### Calculated formation energy, density and mean nearest-neighbour distance for crystals of space group P-3m1

For 10 crystals of space group P-3m1, the formation energy, density and mean nearest-neighbour distance were calculated with vdW-DF-cx in SIESTA and are given in the table.

| crystal | formation energy (eV/atom) | density (g/cm³) | mean nearest-neighbour distance (Å) |
|---|---|---|---|
| Hf2TiSe6 | -1.324 | 6.851 | 2.640 |
| Bi2Se | -0.191 | 8.805 | 3.036 |
| Cu2Ag | 0.128 | 9.704 | 2.563 |
| Bi2Te | -0.097 | 8.768 | 3.128 |
| MoSn4S10 | -0.650 | 4.609 | 2.568 |
| Hf2TiTe6 | -0.799 | 7.556 | 2.846 |
| Hf2TiS6 | -1.732 | 5.339 | 2.504 |
| ZrTi2N3 | -2.205 | 6.181 | 2.153 |
| In8Cu5Au3 | -0.001 | 9.418 | 2.640 |
| In2Co3 | 0.248 | 8.709 | 2.489 |

A tendency is seen for the formation energy to be higher in crystals whose density is higher. An exception is Hf2TiSe6: its density is higher than that of MoSn4S10 (6.851 g/cm³ against 4.609 g/cm³), yet its formation energy is lower (-1.324 eV/atom against -0.650 eV/atom). Averaged over the 4 crystals that contain titanium, the density is 6.482 g/cm³. Over the other crystals it is 8.335 g/cm³. Cu2Ag has the highest density of the table, 9.704 g/cm³, and MoSn4S10 the lowest, 4.609 g/cm³.